Listed here are 7 crystals that contain sodium together with their band gap, density and volume per atom, each value having been calculated at the LDA level in SIESTA 5.4.2.

```
crystal	structure	band gap (eV)	density (g/cm³)	volume per atom (Å³)
NaLi3H4	Pmmm	3.0	1.1	9.024
NaZnHBr2	Pmmm	1.4	4.4	18.689
NaScS2	R-3m	1.4	2.9	18.962
Na2Zn2TeC	Pmm2	0.2	4.4	19.855
NaCuTe	P4/nmm	0.8	5.7	20.966
NaInSe2	R-3m	1.0	5.3	23.140
Na5LiSe6	P-62m	0.0	3.5	23.373
```

At the upper end of the range of band gaps stands NaLi3H4 with 3.0 eV, and at the lower end Na5LiSe6 with 0.0 eV. As a rule, those crystals whose volume per atom is larger have a band gap that is smaller. An exception is NaInSe2 compared with Na2Zn2TeC. Its volume per atom is larger: 23.140 Å³ versus 19.855 Å³. Its band gap is larger: 1.0 eV versus 0.2 eV.